This table holds density and volume per atom for 16 crystals of space group Pm-3n. The values come from r2SCAN calculations in VASP.

| crystal | density (g/cm³) | volume per atom (Å³) |
|---|---|---|
| Nb3Ge | 8.57 | 17.021 |
| V3Ir | 10.62 | 13.493 |
| Zr3Sn | 7.28 | 22.371 |
| Ti3Cu | 5.57 | 15.426 |
| Hf3Pt | 15.68 | 19.347 |
| Mo3Ge | 9.93 | 15.073 |
| PtW3 | 19.67 | 15.755 |
| V3Ge | 7.03 | 13.317 |
| Cr3Sn | 8.51 | 13.393 |
| IrMo3 | 12.96 | 15.383 |
| W | 18.85 | 16.192 |
| Ta3Ga | 14.75 | 17.239 |
| Nb3Sn | 8.85 | 18.637 |
| Ta3Sb | 15.03 | 18.351 |
| Ta3Si | 14.25 | 16.627 |
| Zr3Tl | 8.80 | 22.549 |

Across these entries, density and volume per atom vary without a clear connection. For mass in u and volume per atom in Å³, density in g/cm³ is 1.6605 times the mean atomic mass divided by the volume per atom.